Calculations with RPBE, carried out in the unnamed code, provided the volume per atom and density of the 9 crystals of space group P6_3/mmc given in the table.

| crystal | volume per atom (Å³) | density (g/cm³) |
|---|---|---|
| Na | 39.5 | 0.97 |
| Y | 34.0 | 4.34 |
| In | 28.8 | 6.62 |
| Sb | 28.1 | 7.21 |
| Mg | 23.8 | 1.70 |
| Hf | 23.3 | 12.72 |
| Os | 14.5 | 21.80 |
| Cr | 12.2 | 7.09 |
| Ni | 11.2 | 8.67 |

In general, a higher density is accompanied by a smaller volume per atom. Counter to this tendency, the volume per atom of In (28.8 Å³) is larger than that of Mg (23.8 Å³), even though the density of In is higher (6.62 g/cm³ vs 1.70 g/cm³). In is denser than Mg even though more volume is occupied per atom in In. This follows from the mean atomic mass, which is 114.82 u for In and 24.30 u for Mg. Hf and Cr constitute a further exception. The density of Hf (12.72 g/cm³) is higher than that of Cr (7.09 g/cm³), but its volume per atom (23.3 Å³) is larger than that of Cr (12.2 Å³). The atoms of Hf are on average heavier than those of Cr, at 178.49 u and 52.00 u respectively. For this reason Hf is the denser of the two, although its volume per atom is larger. With 39.5 Å³, Na has the largest volume per atom of all crystals in the table, whereas the volume per atom of Ni is smallest, at 11.2 Å³. A similar density does not imply a similar volume per atom, as the comparison of Sb (7.21 g/cm³, 28.1 Å³) with Cr (7.09 g/cm³, 12.2 Å³) shows.